# Results for crystals that contain cadmium: elastic constant C13, elastic constant C33, mean nearest-neighbour distance and elastic constant C44

We calculated the elastic constant C13, elastic constant C33, mean nearest-neighbour distance and elastic constant C44 of 10 crystals that contain cadmium with PBE, using VASP, and collected the results in this table.

```
crystal              C13 (GPa)  C33 (GPa)  mean nearest-neighbour distance (Å)  C44 (GPa)
CdPd (WC type)              92        202                                2.841         44
YCd4BiO4 (P4/mmm)           47         88                                2.351         26
Ca2ZnCdSe4 (P4/mmm)         29         99                                2.897         22
Ga2CdTe4 (I-4)              20         40                                2.701         22
Cd2HgSe2S (I-4m2)           41         57                                2.639         21
Zn3CdSe4 (P3m1)             32        102                                2.505         19
MgCd (WC type)              31         82                                3.046         17
MgCdTe2 (P3m1)              23         59                                2.833         11
Cs2CdCl2F2 (I4/mmm)         17         55                                2.521          6
CaZnCdS3 (P3m1)             35         92                                2.487          1
```

MgCd comes out on top for mean nearest-neighbour distance with 3.046 Å, while YCd4BiO4 sits at the bottom with 2.351 Å. For this set, the elastic constant C13 and the mean nearest-neighbour distance look largely unrelated.

Not all of these crystals are necessarily possible to make. Calculations of this kind can't tell, and some of them exist only on paper.